### Crystals that contain gallium: band gaps

Values of band gaps for 7 crystals that contain gallium are given below. They were computed with PySCF 2.15.1 using WC. Crystal structures were relaxed with PBE before these calculations. The mean atomic mass listed for each crystal follows directly from its formula. Whether each crystal can be synthesised is not determined by calculations of this kind, and some of them are hypothetical.

\begin{tabular}{lrr}
\hline
crystal & mean atomic mass (u) & band gap (eV) \\
\hline
Ga3AlN4 (P-43m) & 37 & 2.06 \\
GaSbAs2 (P-4m2) & 85 & 0.00 \\
ScAl2GaN4 (Pm) & 28 & 3.04 \\
GaTlBi2 (P4/mmm) & 173 & 0.00 \\
Al2GaInO6 (R3) & 33 & 2.81 \\
Al6GaBAs8 (P-42m) & 53 & 0.63 \\
Pr3GaC (Pm-3m) & 101 & 0.00 \\
\hline
\end{tabular}

Band gap and mean atomic mass tend to move in opposite directions across the table. For the 4 entries that contain aluminium, the mean band gap is 2.14 eV. It is 0.00 eV for all other entries.